Calculated values of maximum gap near the Fermi level and substitution energy are reported here for 14 antimony-doped crystals. All calculations used PBEsol as implemented in GPAW.

<table>
<tr><th>crystal</th><th>crystal structure</th><th>defect</th><th>max. gap near the Fermi level (eV)</th><th>substitution energy (eV)</th></tr>
<tr><td>Si3Ge4Sn</td><td>I2_12_12_1</td><td>Sb-doped, cell of 32 atoms</td><td>0.211</td><td>0.765</td></tr>
<tr><td>SiSn</td><td>zinc blende</td><td>Sb-doped, cell of 32 atoms</td><td>0.226</td><td>0.821</td></tr>
<tr><td>Si5Ge3</td><td>Pmm2</td><td>Sb-doped, +1.5% biaxial strain in the (001) plane, cell of 32 atoms</td><td>0.246</td><td>0.848</td></tr>
<tr><td>GaCuTe2</td><td>I-42d</td><td>Sb-doped, cell of 32 atoms</td><td>0.304</td><td>0.747</td></tr>
<tr><td>Si7Ge</td><td>I-42m</td><td>Sb-doped, cell of 32 atoms</td><td>0.355</td><td>0.859</td></tr>
<tr><td>BaMg2Bi2</td><td>P-3m1</td><td>Sb-doped, cell of 30 atoms</td><td>0.681</td><td>-0.325</td></tr>
<tr><td>NbCu3Se4</td><td>P-42m</td><td>Sb-doped, −3% biaxial strain in the (001) plane, cell of 32 atoms</td><td>1.015</td><td>4.268</td></tr>
<tr><td>Al5GaAs6</td><td>Pmm2</td><td>Sb-doped, cell of 24 atoms</td><td>1.066</td><td>0.659</td></tr>
<tr><td>Al5In3P8</td><td>Cm</td><td>Sb-doped, cell of 32 atoms</td><td>1.161</td><td>1.085</td></tr>
<tr><td>Si4GeC5</td><td>I-4</td><td>Sb-doped, cell of 40 atoms</td><td>1.326</td><td>2.525</td></tr>
<tr><td>AlP</td><td>wurtzite</td><td>Sb-doped, cell of 36 atoms</td><td>1.655</td><td>1.338</td></tr>
<tr><td>ZrTiPb2O6</td><td>P4mm</td><td>Sb-doped, cell of 30 atoms</td><td>1.821</td><td>1.246</td></tr>
<tr><td>Sn3PbO4</td><td>–</td><td>Sb-doped, sheet, cell of 32 atoms</td><td>2.631</td><td>1.699</td></tr>
<tr><td>Zr2SiGeO8</td><td>P-4m2</td><td>Sb-doped, cell of 24 atoms</td><td>2.891</td><td>7.461</td></tr>
</table>

The highest substitution energy in the table belongs to Sb-doped Zr2SiGeO8 (7.461 eV), the lowest to Sb-doped BaMg2Bi2 (-0.325 eV). The data show a tendency for maximum gap near the Fermi level to increase with substitution energy: entries with a higher substitution energy mostly have a larger maximum gap near the Fermi level.

Sb-doped SiSn and Sb-doped BaMg2Bi2 do not follow this tendency. Sb-doped SiSn has the higher substitution energy (0.821 eV against -0.325 eV), but its maximum gap near the Fermi level is smaller (0.226 eV against 0.681 eV). Of the crystals listed, 3 contain oxygen. Their mean substitution energy is 3.469 eV, against 1.235 eV for the others. The energies below are for neutral defects and assume that atoms are exchanged with the pure elements.